# Minimum optical phonon frequency and density for a set of crystals that contain platinum

Calculated minimum optical phonon frequency and density are given for 8 crystals that contain platinum. The calculations used r2SCAN and were run in VASP.

| crystal | structure | min. optical phonon at Γ (cm⁻¹) | density (g/cm³) |
|---|---|---|---|
| AuPt3 | Cu3Au type | 111 | 20.51 |
| Pt2W | I4/mmm | 63 | 20.44 |
| PtPb | NiAs type | 70 | 14.89 |
| PtSn | NiAs type | 74 | 12.88 |
| Hf2NiPtGe2 | P-4m2 | 109 | 11.77 |
| PtMoSi | half-Heusler | 216 | 10.36 |
| YPtSb | half-Heusler | 125 | 9.44 |
| Al4CoPt | P4/mmm | 112 | 6.25 |

There is a tendency for the minimum optical phonon frequency to be lower in crystals whose density is higher, with some exceptions. AuPt3 and PtPb do not follow this tendency. AuPt3 has the higher density (20.51 g/cm³ against 14.89 g/cm³), but its minimum optical phonon frequency (111 cm⁻¹) is higher than that of PtPb (70 cm⁻¹).

One more exception is given by PtMoSi and Al4CoPt. Although the density of PtMoSi is higher (10.36 g/cm³ compared with 6.25 g/cm³), the minimum optical phonon frequency of PtMoSi is higher (216 cm⁻¹ compared with 112 cm⁻¹). In this table the minimum optical phonon frequency is highest for PtMoSi and lowest for Pt2W, with values of 216 cm⁻¹ and 63 cm⁻¹.